## Results for point defects in crystals that contain manganese: maximum atomic spin moment and maximum gap near the Fermi level

Listed below are the maximum atomic spin moment and maximum gap near the Fermi level of 7 point defects in crystals that contain manganese, as calculated with PBEsol using SIESTA.

```
crystal   crystal structure                                      defect  max. spin moment of an atom (μB)  max. gap near the Fermi level (eV)
MnBi2Te4                  –                             12.5% Sn, sheet                             4.275                               0.311
MnS                    R-3m            S interstitial, cell of 29 atoms                             4.117                               0.376
Mn2SeS                 R-3m          Se-on-S antisite, cell of 28 atoms                             4.074                               0.480
Rb2MnCl6              Fm-3m                   I-doped, cell of 36 atoms                             2.982                               0.568
K2MnS2                 Ibam                                    12.5% Ba                             4.114                               0.713
Rb2MnS2                Ibam                                    12.5% Ba                             4.154                               0.844
Na2MnCl4               Pbam  Cl vacancy (5-fold site), cell of 27 atoms                             4.351                               1.856
```

For the crystals in the table, the maximum atomic spin moment gives no clear indication of the maximum gap near the Fermi level.